**Maximum atomic spin moment and band gap on the k-point mesh for crystals that contain silicon**

Here we look at 12 crystals that contain silicon. Their maximum atomic spin moment and band gap on the k-point mesh were calculated with PBE+U, using VASP 6.6.1, and are collected in the table. Zero stands for any gap under 0.1 eV.

```
crystal	max. spin moment of an atom (μB)	gap on the k-point mesh (eV)
LiVSiO5 (P2_1/m)	0.00	2.1
Sr2Cr2SiO7 (P2_1)	2.89	2.5
SrMnSi3O9 (P-6c2)	3.05	2.1
Li2FeSiO4 (Pmn2_1)	3.72	3.2
RbFeSi3O8 (C2)	4.27	3.4
KFeSi2O6 (C2/c)	4.34	2.9
EuCo4Ni6Si2 (P4/nmm)	6.64	0.0
EuZnSi2 (I4_1/amd)	6.68	0.0
Eu2NiSi12 (P4/nbm)	6.70	0.0
Eu2SiO4 (P2_1/c)	6.74	1.8
GdIn2Ir4Si4 (I-42m)	6.92	0.0
CaGd3Si8 (R32)	7.04	0.0
```

Of the crystals in the table, CaGd3Si8 has the largest maximum atomic spin moment, 7.04 μB, and LiVSiO5 the smallest, 0.00 μB. If we order the crystals by maximum atomic spin moment, the band gap on the k-point mesh mostly falls along the list. Not every pair follows this. Although RbFeSi3O8 has a larger maximum atomic spin moment than LiVSiO5 (4.27 μB against 0.00 μB), its band gap on the k-point mesh is larger (3.4 eV against 2.1 eV). Comparing Eu2SiO4 with EuCo4Ni6Si2 gives a further exception. With a maximum atomic spin moment of 6.74 μB, Eu2SiO4 lies above EuCo4Ni6Si2 at 6.64 μB, so Eu2SiO4 has the larger maximum atomic spin moment. Even so, its band gap on the k-point mesh of 1.8 eV is larger than the 0.0 eV found for EuCo4Ni6Si2. If we separate the 7 crystals that contain oxygen from the rest, the mean maximum atomic spin moment is 3.57 μB for the first group and 6.80 μB for the second. An almost equal maximum atomic spin moment does not guarantee a similar band gap on the k-point mesh. EuZnSi2 and Eu2SiO4 have maximum atomic spin moments of 6.68 μB and 6.74 μB, yet band gaps on the k-point mesh of 0.0 eV and 1.8 eV.

The calculations say nothing about whether each of these crystals can be made. Some of them exist only on paper so far.